The following table contains the calculated volume per atom and minimum direct gap for 9 crystals that contain tungsten. All values were obtained with r2SCAN+D3(BJ) in the unnamed plane-wave code.

| crystal | structure | volume per atom (Å³) | minimum direct gap (eV) |
|---|---|---|---|
| WTeSe | P6_3mc | 22.817 | 1.40 |
| WMo3Se8 | P-6m2 | 20.481 | 1.38 |
| HfW2O8 | P-3m1 | 15.946 | 4.30 |
| WSeS | P6_3mc | 19.160 | 1.77 |
| WMoSe4 | Pmma | 20.503 | 1.34 |
| W2Te3Se | P3m1 | 24.144 | 0.91 |
| W2Mo3Se7S3 | Cm | 19.756 | 1.62 |
| WSe2 | P6_3mc | 20.702 | 1.65 |
| WMoSe2S2 | P3m1 | 19.127 | 1.48 |

On the whole, the minimum direct gap and the volume per atom moved in opposite directions: crystals whose minimum direct gap was larger mostly had a smaller volume per atom. The trend was broken by WTeSe and WMoSe4: although the minimum direct gap was larger for WTeSe (1.40 eV) than for WMoSe4 (1.34 eV), the volume per atom of WTeSe was larger, at 22.817 Å³ against 20.503 Å³. WSe2 and WMo3Se8 were also an exception: WSe2 had the larger minimum direct gap (1.65 eV against 1.38 eV), yet its volume per atom was larger than that of WMo3Se8 (20.702 Å³ against 20.481 Å³). The volume per atom was largest for W2Te3Se (24.144 Å³) and smallest for HfW2O8 (15.946 Å³).